We calculated the maximum atomic spin moment and band gap of 8 crystals that contain nickel with AM05+U as implemented in VASP, and the table that follows reports the values obtained. The structures used here were not relaxed in the present calculations but had previously been relaxed with r2SCAN.

| crystal | max. spin moment of an atom (μB) | band gap (eV) |
|---|---|---|
| KNiF3 (cubic perovskite) | 1.8 | 5.34 |
| Mg2ZnNiO4 (Pm) | 1.8 | 1.47 |
| TiNiO3 (R-3) | 1.7 | 2.78 |
| Ti2FeNiO6 (R3) | 3.7 | 1.37 |
| Mg4ZnNi3O8 (P-6m2) | 1.8 | 1.75 |
| CsNiF3 (cubic perovskite) | 1.8 | 4.31 |
| Mg4Zn3NiO8 (P3m1) | 1.8 | 1.82 |
| Ba2NiF6 (I4/mmm) | 1.9 | 4.35 |

At the upper end of the band gap values stands KNiF3 with 5.34 eV, and at the lower end stands Ti2FeNiO6 with 1.37 eV. Comparing the maximum atomic spin moment with the band gap, we find no consistent pattern in these data.

The calculations leave open whether each crystal can be made in practice, and some of them exist only on paper.